# Crystals of space group R-3m that contain nickel: lattice parameter a, density and density of states near the Fermi level

We calculate the lattice parameter a, density and density of states near the Fermi level of 6 crystals of space group R-3m that contain nickel. We use revPBE and run the calculations in SIESTA. The table below shows the results. We list the mean atomic mass for comparison. It comes from the formula, not from the calculations.

```
crystal   a (Å)  density (g/cm³)  mean atomic mass (u)  DOS within 0.2 eV of the Fermi level (states/eV per atom)
FeNi      2.548              8.1                 57.27                                                      0.973
AlNi      2.734              5.6                 42.84                                                      0.420
NiRuSi4   3.921              5.2                 45.35                                                      0.355
NiSn      3.198              8.4                 88.70                                                      0.823
NiPt      2.731             15.2                126.89                                                      1.526
Ni2Cu2Ir  2.631             11.6                 87.34                                                      1.141
```

As a rule, a higher density of states near the Fermi level comes with a higher density. The rule is a tendency, not a law. NiSn has a density of states near the Fermi level of 0.823 states/eV per atom and a density of 8.4 g/cm³. FeNi has a higher density of states near the Fermi level, 0.973 states/eV per atom. Its density, 8.1 g/cm³, is nonetheless lower. This pair goes against the trend. NiPt has the highest density in the table, at 15.2 g/cm³. NiRuSi4 has the lowest, at 5.2 g/cm³.